The table below lists the maximum gap near the Fermi level and distance to the site's neighbours of 15 point defects in crystals that contain tellurium, all calculated with PBEsol in VASP.

| crystal | crystal structure | defect | max. gap near the Fermi level (eV) | mean distance to neighbours (Å) |
|---|---|---|---|---|
| Cd2TeSe | P3m1 | Sb-doped, cell of 36 atoms | 0.25 | 2.7311 |
| MgZn2Te3 | P3m1 | As-doped, cell of 24 atoms | 1.25 | 2.4245 |
| Te4S5 | P1 | 6.25% Sb | 0.59 | 2.5243 |
| BiSb3Te6 | – | Ge-doped, sheet, cell of 20 atoms | 0.73 | 2.9680 |
| Zn2Be3Cd2Te7 | R3m | 4.76% As | 1.27 | 2.3499 |
| ZnTe | I-4m2 | 25% Li, +1.5% biaxial strain in the (001) plane | 1.49 | 2.6739 |
| Sb4AsTe4Br | – | 12.5% Mg, sheet | 0.74 | 2.9950 |
| MgZn5Te6 | Cm | As-doped, cell of 24 atoms | 1.18 | 2.4712 |
| Ge2SnTe2Se | P3m1 | I-doped, cell of 24 atoms | 0.23 | 3.0422 |
| Cd4Te3Se | Pmm2 | Cl-doped, cell of 32 atoms | 0.41 | 2.8215 |
| BeTe | wurtzite | 12.5% Bi | 1.52 | 2.4855 |
| GeTe | R3m | I-doped, cell of 32 atoms | 0.39 | 3.0833 |
| ZnCd2Te3 | I-4m2 | Ga-doped, cell of 30 atoms | 0.51 | 2.7811 |
| MgTe | I4/mmm | 12.5% Sb, +1.5% biaxial strain in the (001) plane | 0.37 | 3.0373 |
| MgZnCdTe3 | P6_3mc | Se-doped, cell of 36 atoms | 0.96 | 2.5985 |

The maximum gap near the Fermi level ranges from 0.23 eV for I-doped Ge2SnTe2Se to 1.52 eV for BeTe with 12.5% Bi. In most cases, the crystal with the larger maximum gap near the Fermi level has the smaller distance to the site's neighbours. Compare Sb4AsTe4Br with 12.5% Mg with Sb-doped Cd2TeSe. Although Sb4AsTe4Br with 12.5% Mg has the larger maximum gap near the Fermi level of the two (0.74 eV against 0.25 eV), its distance to the site's neighbours of 2.9950 Å is larger than the 2.7311 Å of Sb-doped Cd2TeSe. Another case that goes against the trend involves ZnTe with 25% Li and As-doped MgZn5Te6. Although the maximum gap near the Fermi level of ZnTe with 25% Li (1.49 eV) is larger than that of As-doped MgZn5Te6 (1.18 eV), the distance to the site's neighbours of ZnTe with 25% Li (2.6739 Å) is larger than that of As-doped MgZn5Te6 (2.4712 Å). Among the crystals that contain selenium, 3 in number, the maximum gap near the Fermi level averages 0.30 eV. The other crystals average 0.92 eV.